Calculated band gaps of crystals that contain hafnium

This table holds calculated band gaps for 12 crystals that contain hafnium. The calculations used PBE and were run in GPAW 26.7.0. Structures were taken from an earlier relaxation with PBEsol. The mean atomic mass needs no calculation. It is fixed by the formula.

| crystal | structure | band gap (eV) | mean atomic mass (u) |
|---|---|---|---|
| SrCaHf2O6 | Pmm2 | 3.950 | 58.07 |
| Sr2ZrHfO6 | P4/mbm | 3.934 | 54.09 |
| SrHf2PbO6 | Fm-3m | 3.167 | 74.78 |
| ZrHfSi2O8 | Imm2 | 3.105 | 37.82 |
| Hf2TlSbO6 | Amm2 | 2.662 | 77.91 |
| HfTiPb2O6 | I4mm | 2.257 | 73.68 |
| NaHf2SbO6 | I-42m | 1.888 | 59.77 |
| ZrHfW2Mo2 | Imm2 | 0.000 | 138.22 |
| HfTaW2O8 | P-1 | 0.000 | 71.26 |
| Zr3Hf3N4 | Cm | 0.000 | 86.52 |
| Hf4Al6CuAu | C2/m | 0.000 | 94.70 |
| HfSnSe4 | Cmmm | 0.000 | 102.18 |

Of the crystals listed, 8 contain oxygen. Their mean band gap is 2.620 eV, against 0.000 eV for the others. Where the band gap is larger, the mean atomic mass is mostly lower. SrHf2PbO6 and NaHf2SbO6 go against this tendency. SrHf2PbO6 has the larger band gap of the two (3.167 eV against 1.888 eV). Yet its mean atomic mass is higher: 74.78 u against 59.77 u.